# Table of band gaps: crystals of space group P4/mmm

The table gives band gaps for 13 crystals of space group P4/mmm, calculated with HSE06@PBE in GPAW 26.7.0. The structures had been relaxed beforehand with PBE. The mean atomic mass comes from the formula, not from the calculations.

| crystal | band gap (eV) | mean atomic mass (u) |
|---|---|---|
| Tl2SnPbI6 | 1.245 | 149.6 |
| SnPbTe2 | 0.369 | 145.3 |
| TlAgI2 | 1.402 | 141.5 |
| K2SnPbI6 | 1.278 | 116.6 |
| Cs3Rb2Cl5 | 6.192 | 74.7 |
| Hf3SnO8 | 3.093 | 65.2 |
| TaO2F | 3.369 | 58.0 |
| BaZr2SnO6 | 4.290 | 53.4 |
| SrZr2SnO6 | 4.170 | 48.5 |
| CaZr2SnO6 | 3.984 | 43.7 |
| Na2TaNbO6 | 3.552 | 41.6 |
| CaCdF4 | 6.099 | 38.1 |
| Li2ClF | 7.922 | 17.1 |

Of the crystals listed, Li2ClF has the largest band gap (7.922 eV). The smallest belongs to SnPbTe2 (0.369 eV). On the whole, the band gap is smaller where the mean atomic mass is higher. One exception: Cs3Rb2Cl5 has a higher mean atomic mass than Na2TaNbO6, 74.7 u against 41.6 u, but a larger band gap, 6.192 eV against 3.552 eV. A calculated crystal is not necessarily one that can be made, and some of those here exist only on paper.